All 10 crystals that contain cobalt in the table were run through SIESTA with WC to obtain their density, formation energy and mean nearest-neighbour distance.

| crystal | structure | density (g/cm³) | formation energy (eV/atom) | mean nearest-neighbour distance (Å) |
|---|---|---|---|---|
| Zn4CdCoO6 | R3 | 5.97 | −1.367 | 1.972 |
| Li2CoGeO4 | P2/m | 4.86 | −1.748 | 1.993 |
| ZrHfCo4Si4 | Cmmm | 7.78 | −0.828 | 2.355 |
| TiCoSi | Pnma | 5.87 | −0.875 | 2.376 |
| TiAl4CoNi2 | Pm | 4.93 | −0.301 | 2.417 |
| Al2FeCo3 | P-3m1 | 7.03 | −0.443 | 2.428 |
| TiCoBi | half-Heusler | 9.86 | −0.243 | 2.585 |
| Ta2Al3Co | R-3m | 9.58 | −0.401 | 2.590 |
| HfCoBi | half-Heusler | 12.93 | −0.316 | 2.650 |
| ZrCoBi | half-Heusler | 10.25 | −0.397 | 2.663 |

Crystals with a larger mean nearest-neighbour distance tend to have a higher density as well, though not in every case. An exception is TiAl4CoNi2 against Zn4CdCoO6. Its mean nearest-neighbour distance is larger (2.417 Å against 1.972 Å), yet its density is lower (4.93 g/cm³ against 5.97 g/cm³). For TiCoBi 9.86 g/cm³, ZrCoBi 10.25 g/cm³, HfCoBi 12.93 g/cm³, where only one element changes down a group, the density rises steadily. Of all entries, HfCoBi comes out with the highest density (12.93 g/cm³) and Li2CoGeO4 with the lowest density (4.86 g/cm³).

Not all of these crystals are known to be makeable, and calculations like these cannot tell. Some are paper crystals only.